# Films that contain oxygen: mean nearest-neighbour distance, surface energy and minimum direct gap

Calculations with PBE+D3 in SIESTA give the mean nearest-neighbour distance, surface energy and minimum direct gap of 7 films that contain oxygen, collected in the table below.

| crystal | crystal structure | film | mean nearest-neighbour distance (Å) | surface energy (J/m²) | minimum direct gap (eV) |
|---|---|---|---|---|---|
| SiO2(0001) | P3_121 | 9.1 Å | 1.612 | 2.5 | 3.75 |
| GeO2(0001) | P3_221 | 9.5 Å | 1.774 | 1.0 | 3.26 |
| SnSiO4(010) | Cmmm | 12.9 Å | 1.871 | 1.4 | 1.14 |
| ZnSnO3(10-11) | R-3 | 8.9 Å | 2.018 | 2.0 | 1.08 |
| LaSbO4(001) | Pbcn | 7.7 Å | 2.056 | 1.3 | 1.84 |
| In2O3(0001) | R-3c | 4.8 Å | 2.069 | 1.4 | 1.23 |
| CdO(110) | zinc blende | 7.3 Å | 2.163 | 1.1 | 0.76 |

Where the mean nearest-neighbour distance is larger, the minimum direct gap is mostly smaller. Not every pair fits. With a mean nearest-neighbour distance of 2.056 Å, LaSbO4(001) is ahead of SnSiO4(010) at 1.871 Å, but its minimum direct gap of 1.84 eV is larger than the 1.14 eV of SnSiO4(010). SiO2(0001) tops the list for minimum direct gap with 3.75 eV, while CdO(110) comes last with 0.76 eV.